I ran r2SCAN calculations in VASP 6.6.1 for 10 films with (100) faces. The table gives their minimum direct gap, ionisation energy and electron affinity. The crystal structures had been relaxed beforehand with PBE, a different method from the one used here.

```
crystal	crystal structure	film	minimum direct gap (eV)	ionisation energy (eV)	electron affinity (eV)
Mg5CdO6(100)	C2/m	4.6 Å	0.3	3.776	3.5
SnPbSe2(100)	P4/nmm	8.7 Å	1.1	4.607	3.6
CdBiS2Br(100)	C2/m	13.2 Å	1.1	5.290	4.3
BaZnPF(100)	P4/nmm	6.3 Å	1.1	3.847	2.8
CdSnO3(100)	C2/m	11.6 Å	1.3	7.211	6.0
SnO2(100)	I4/m	16.2 Å	1.4	7.463	6.5
SiGe(100)	Pmma	9.9 Å, H-capped	1.4	4.703	3.4
NbVO5(100)	Pmn2_1	7.4 Å	2.4	7.312	5.0
ZrO2(100)	–	7 Å, O at the surface	4.1	7.784	3.8
SiO2(100)	rutile	14.8 Å	5.3	9.011	3.7
```

The largest minimum direct gap belongs to SiO2(100), with 5.3 eV. The smallest belongs to Mg5CdO6(100), with 0.3 eV. Crystals with a larger minimum direct gap mostly have a higher ionisation energy as well. It is a tendency, not a strict rule. Compare SiGe(100) with CdSnO3(100). SiGe(100) has the larger minimum direct gap of the two, 1.4 eV against 1.3 eV. Its ionisation energy is still lower, 4.703 eV against 7.211 eV. 3 crystals in the table contain cadmium. Their mean minimum direct gap is 0.9 eV, against 2.4 eV for the others.